**Computed ionisation energy, band gap and surface energy for a set of films that contain lithium**

The table below lists the ionisation energy, band gap and surface energy of 16 films that contain lithium, calculated with PBEsol in GPAW.

| crystal | crystal structure | film | ionisation energy (eV) | band gap (eV) | surface energy (J/m²) |
|---|---|---|---|---|---|
| LiCuBrCl(11-20) | P3m1 | 11.6 Å | 5.4 | 2.289 | 0.04 |
| LiI(110) | rock salt | 4.3 Å | 6.0 | 3.825 | 0.17 |
| NaLiSb2Se4(010) | Cm | 14.3 Å | 4.8 | 0.328 | 0.21 |
| LiSbBr2F2(100) | Pmn2_1 | 3.9 Å | 6.5 | 3.068 | 0.24 |
| Na2Li2TeSe(11-20) | R3m | 4.7 Å | 4.4 | 2.385 | 0.25 |
| LiScTe4(001) | P2_1/c | 13.9 Å | 4.9 | 0.516 | 0.34 |
| Li3Bi(0001) | P6_3/mmc | 12.7 Å | 3.0 | 0.689 | 0.37 |
| Na3LiS4(11-20) | P-6m2 | 10.8 Å | 4.2 | 1.071 | 0.37 |
| LiCl(110) | rock salt | 9.0 Å | 6.6 | 5.020 | 0.39 |
| Li2ScBiS4(010) | C2/m | 3.8 Å | 5.7 | 2.759 | 0.48 |
| Li3AuS2(010) | Ibam | 5.6 Å | 4.3 | 2.356 | 0.59 |
| LiGaS2(110) | Pna2_1 | 10.1 Å | 5.2 | 1.846 | 0.67 |
| LiBeAs(100) | P4/nmm | 14.9 Å | 4.2 | 1.174 | 0.69 |
| CaLiGaAs2(11-20) | P3m1 | 6.2 Å | 4.4 | 0.733 | 0.70 |
| CaLi4MgSi2(11-20) | R3m | 6.7 Å | 3.5 | 0.201 | 0.76 |
| LiC(010) | Immm | 12.1 Å | 6.2 | 2.611 | 0.94 |

In the majority of cases, the crystals of higher ionisation energy are also those of larger band gap. NaLiSb2Se4(010) and LiBeAs(100) go against this tendency. NaLiSb2Se4(010) has the higher ionisation energy of the two (4.8 eV against 4.2 eV). Yet its band gap is smaller: 0.328 eV against 1.174 eV.

LiScTe4(001) and Li3AuS2(010) likewise do not follow the tendency. LiScTe4(001) shows the higher ionisation energy, 4.9 eV compared with 4.3 eV for Li3AuS2(010), but its band gap, 0.516 eV, is smaller than the 2.356 eV of Li3AuS2(010). LiSbBr2F2(100) and LiCl(110) have nearly the same ionisation energy (6.5 eV and 6.6 eV), yet their band gap values differ clearly, at 3.068 eV against 5.020 eV. The ionisation energy ranges from 3.0 eV for Li3Bi(0001) to 6.6 eV for LiCl(110).